**Calculated extinction coefficient at 193 nm, refractive index at 193 nm and reflectance at 589 nm of crystals of three elements**

The following table gathers 8 crystals of three elements. For each of them, the extinction coefficient at 193 nm, refractive index at 193 nm and reflectance at 589 nm were obtained by calculation with r2SCAN (shifted to the B3LYP gap) in VASP 6.6.1.

```
crystal  structure  extinction coefficient at 193 nm  refractive index at 193 nm  reflectance at 589 nm (%)
TiSnBr6      Fm-3m                             0.918                       1.036                      19.15
CsPbI3        Cmcm                             1.079                       1.105                      14.25
MgSiO3         R-3                             0.000                       1.759                       6.05
ZnSnP2       I-42d                             2.874                       2.004                      30.98
TiSnF6       Fm-3m                             1.177                       2.058                       5.40
CuBSe2       I-42d                             1.735                       2.066                      23.47
CuInS2       P-4m2                             1.521                       2.544                      21.14
CuBS2        I-42d                             1.926                       2.742                      20.92
```

Of all the crystals in the table, ZnSnP2 has the highest reflectance at 589 nm, 30.98 %, and TiSnF6 the lowest, 5.40 %. A higher extinction coefficient at 193 nm mostly goes together with a higher reflectance at 589 nm in this table, although some crystals depart from this. One departure from the rule is found in TiSnF6, whose extinction coefficient at 193 nm of 1.177 is higher than the 0.918 of TiSnBr6, while its reflectance at 589 nm of 5.40 % is lower than the 19.15 % of TiSnBr6.